# Calculated lattice parameter b and lattice parameter c for crystals of space group Ama2 that contain fluorine

The lattice parameter b and lattice parameter c shown here for 6 crystals of space group Ama2 that contain fluorine were obtained by calculation, with PBE+U as the method and VASP as the program.

| crystal | b (Å) | c (Å) |
|---|---|---|
| V3NiO4F4 | 6.636 | 6.679 |
| V3CrO4F4 | 6.677 | 6.654 |
| V3MnO4F4 | 6.679 | 6.639 |
| V3FeO4F4 | 6.687 | 6.692 |
| VCoO2F2 | 6.790 | 6.568 |
| VMnO2F2 | 6.994 | 6.707 |

The lattice parameter c spans from 6.568 Å for VCoO2F2 up to 6.707 Å for VMnO2F2. The lattice parameter c and the lattice parameter b do not appear to be connected in any evident way here.